For 11 crystals that contain antimony, the mean nearest-neighbour distance, maximum zone-centre phonon frequency without LO shift and minimum optical phonon frequency were calculated with PBE, using ABINIT 10.8.3, and are given in the following table.

```
crystal      structure  mean nearest-neighbour distance (Å)  max. phonon at Γ, no LO shift (cm⁻¹)  min. optical phonon at Γ (cm⁻¹)
AlB2SbP2          P3m1                                2.136                                   690                            97.36
AlGaSbP           P3m1                                2.469                                   365                            62.67
GaInSbP           P3m1                                2.518                                   313                            46.07
GaAlSb2            R3m                                2.693                                   306                            45.20
GaInSbP           Pmm2                                2.559                                   288                            49.82
TaFeSb    half-Heusler                                2.578                                   265                           175.56
In2SbP           P-4m2                                2.686                                   263                            48.99
Ca3SbAs           Pmm2                                3.000                                   234                            68.71
ScNiSb    half-Heusler                                2.650                                   234                           194.64
ScPdSb    half-Heusler                                2.763                                   204                           161.99
LuNiSb    half-Heusler                                2.717                                   184                           152.73
```

Of all crystals listed, Ca3SbAs has the largest mean nearest-neighbour distance (3.000 Å) and AlB2SbP2 the smallest (2.136 Å). The maximum zone-centre phonon frequency without LO shift and the mean nearest-neighbour distance tend to move in opposite directions across the table. Of GaAlSb2 and TaFeSb, it is GaAlSb2 that has the higher maximum zone-centre phonon frequency without LO shift (306 cm⁻¹, against 265 cm⁻¹ for TaFeSb). Its mean nearest-neighbour distance, however, is larger: 2.693 Å against 2.578 Å.